## Calculated change in volume per atom and distance to the site's neighbours for point defects in crystals that contain gallium

The table lists the change in volume per atom and distance to the site's neighbours of 11 point defects in crystals that contain gallium, calculated with r2SCAN in VASP.

| crystal | crystal structure | defect | change in volume (%) | mean distance to neighbours (Å) |
|---|---|---|---|---|
| Al2Ga3InSb6 | P3m1 | 25% Hg | 0.97 | 2.79 |
| Ga3In2Sb5 | R3m | Pb-doped, cell of 30 atoms | 1.33 | 2.92 |
| AlGa2In5Sb8 | Amm2 | 20% Sn | 1.73 | 2.88 |
| GaBi | zinc blende | 25% Se | -3.07 | 2.65 |
| Ga3AlN4 | Cmmm | 25% C | 3.17 | 2.12 |
| Al2GaInP4 | R3m | Si-doped, cell of 32 atoms | 0.83 | 2.43 |
| Ga3In2Sb4As | Cm | 25% Ge | -0.50 | 2.65 |
| GaSb | wurtzite | 5.56% Ge | 1.04 | 2.71 |
| Al2GaSb3 | P3m1 | Hg-doped, cell of 36 atoms | 0.76 | 2.78 |
| AlGa5As6 | P3m1 | Pb-doped, cell of 36 atoms | 2.70 | 2.74 |
| GaAgTe2 | I-42d | 12.5% Hg | 0.96 | 2.81 |

In this set, the change in volume per atom is largest for Ga3AlN4 with 25% C (3.17 %) and smallest for GaBi with 25% Se (-3.07 %). Here the change in volume per atom does not follow the distance to the site's neighbours in any obvious way. For the 6 crystals that contain aluminium, the mean change in volume per atom is 1.69 %, compared with -0.05 % for all other entries.